Young's modulus, lattice parameter a and Debye temperature in crystals with the antifluorite structure from calculations

This table lists the Young's modulus, lattice parameter a and Debye temperature of 12 crystals with the antifluorite structure. The values were calculated with PBEsol in VASP.

```
crystal  Young's modulus (GPa)  a (Å)  elastic Debye temperature (K)
Ag2Sn                        9  6.409                           71.0
Ga2Hg                        9  6.393                           73.8
In2Si                       13  6.656                          101.2
Ag2S                        28  6.087                          147.7
Ga2Pd                       53  5.900                          200.6
Cu2Ge                       58  5.600                          227.2
Mg2Cu                       38  6.217                          261.0
Cu2S                        69  5.478                          275.1
Ca2Si                       63  7.097                          378.2
Al2Ru                      117  5.813                          378.6
Be2Ge                      136  5.334                          522.6
Be2B                       272  4.557                         1238.4
```

The columns for Young's modulus and Debye temperature show a trend. The Debye temperature mostly increases as the Young's modulus increases. One exception can be seen when Ga2Pd is compared with Mg2Cu. Ga2Pd has the higher Young's modulus, 53 GPa against 38 GPa. But its Debye temperature is lower, 200.6 K against 261.0 K.